### Films with (11-20) faces: minimum direct gap and ionisation energy

I ran rSCAN calculations in VASP on 9 films with (11-20) faces to get their minimum direct gap and ionisation energy. The table gives the results. The geometries come from an earlier relaxation with PBEsol.

| crystal | crystal structure | film | minimum direct gap (eV) | ionisation energy (eV) |
|---|---|---|---|---|
| Al2PN(11-20) | R3m | 10.3 Å | 1.17 | 5.141 |
| MgPbSeS(11-20) | R3m | 8.0 Å | 2.21 | 5.313 |
| LiAlO2(11-20) | R-3m | 8.4 Å | 4.13 | 6.179 |
| GaInN2(11-20) | – | 8 Å, In at the surface | 1.03 | 5.644 |
| Sc3C2F(11-20) | P-3m1 | 6.6 Å | 1.00 | 3.419 |
| NaLi5P2(11-20) | P3m1 | 10.8 Å | 1.50 | 3.604 |
| Zn2TeS(11-20) | P3m1 | 8.1 Å | 2.46 | 5.763 |
| Al2O3(11-20) | R-3 | 9.6 Å | 4.25 | 7.717 |
| AlGaSbAs(11-20) | R3m | 12.6 Å | 0.91 | 5.088 |

Al2O3(11-20) has the highest ionisation energy in the table, 7.717 eV, and Sc3C2F(11-20) the lowest, 3.419 eV. There is a tendency for the minimum direct gap to be larger in crystals whose ionisation energy is higher, but it does not hold for every pair.

An exception I find is GaInN2(11-20), whose ionisation energy (5.644 eV) is higher than that of NaLi5P2(11-20) (3.604 eV) while its minimum direct gap (1.03 eV) is smaller than that of NaLi5P2(11-20) (1.50 eV). Mean ionisation energy: 6.031 eV over the 4 crystals that contain aluminium, 4.749 eV over the rest.